The effective hole mass and band gap of crystals that contain beryllium

The table lists the effective hole mass and band gap of 17 crystals that contain beryllium. The values were calculated with LDA in VASP.

```
crystal        structure  hole mass (mₑ)  band gap (eV)
Zn3BeHg3S7           R3m           0.207          0.298
Zn3BeCd4Te8           Pm           0.226          0.976
Zn3BeCd4Se8           Pm           0.247          0.842
Zn3Be2Te4Se         Imm2           0.252          1.545
LiBeAs            P4/nmm           0.286          0.923
Be6Te5Se              Cm           0.289          1.763
Mg3BeHg3S7           R3m           0.310          0.536
Be6TeSe5              Cm           0.345          2.124
MgZn3Be2Se6         P31m           0.364          2.071
BeSe           NiAs type           0.392          0.486
Zn3BeCd4S8            Pm           0.442          1.505
BeCdSeS             P3m1           0.446          1.817
BeS          zinc blende           0.446          2.848
Be3CdSe3S            R3m           0.468          2.471
Be2SiSnN4           Ama2           0.675          2.343
Be2SiSnN4           Aem2           0.931          2.598
BeTeO4               I-4           2.246          2.608
```

Most crystals with a larger effective hole mass also show a larger band gap. The tendency does not hold for BeSe and Zn3Be2Te4Se. The effective hole mass of BeSe is larger: 0.392 mₑ against 0.252 mₑ. But its band gap is smaller: 0.486 eV against 1.545 eV. The effective hole mass ranges from 0.207 mₑ for Zn3BeHg3S7 to 2.246 mₑ for BeTeO4. The effective hole mass is almost equal for Zn3BeCd4S8 (0.442 mₑ) and BeS (0.446 mₑ). The band gap is not: 1.505 eV against 2.848 eV.